Transverse speed of sound and lattice thermal conductivity at 300 K for a set of crystals that contain tin

The table below lists the transverse speed of sound and lattice thermal conductivity at 300 K of 6 crystals that contain tin. All values were calculated with PBEsol in VASP.

| crystal | transverse speed of sound (km/s) | lattice thermal conductivity at 300 K (W/(m K)) |
|---|---|---|
| TaCoSn (half-Heusler) | 2.82 | 21.34 |
| SiGeSn2O8 (Cmmm) | 4.33 | 25.52 |
| ZrNiSn (half-Heusler) | 3.16 | 16.91 |
| Si4GeSn (I-4m2) | 3.67 | 29.70 |
| TiPtSn (half-Heusler) | 2.43 | 18.80 |
| ZrPdSn (half-Heusler) | 2.72 | 15.41 |

In general, the transverse speed of sound rises with the lattice thermal conductivity at 300 K, though not in every case. The tendency does not hold for TaCoSn and ZrNiSn. Of the two, TaCoSn has the higher lattice thermal conductivity at 300 K, at 21.34 W/(m K) compared with 16.91 W/(m K). Its transverse speed of sound, however, is lower: 2.82 km/s compared with 3.16 km/s. The transverse speed of sound ranges from 2.43 km/s for TiPtSn to 4.33 km/s for SiGeSn2O8.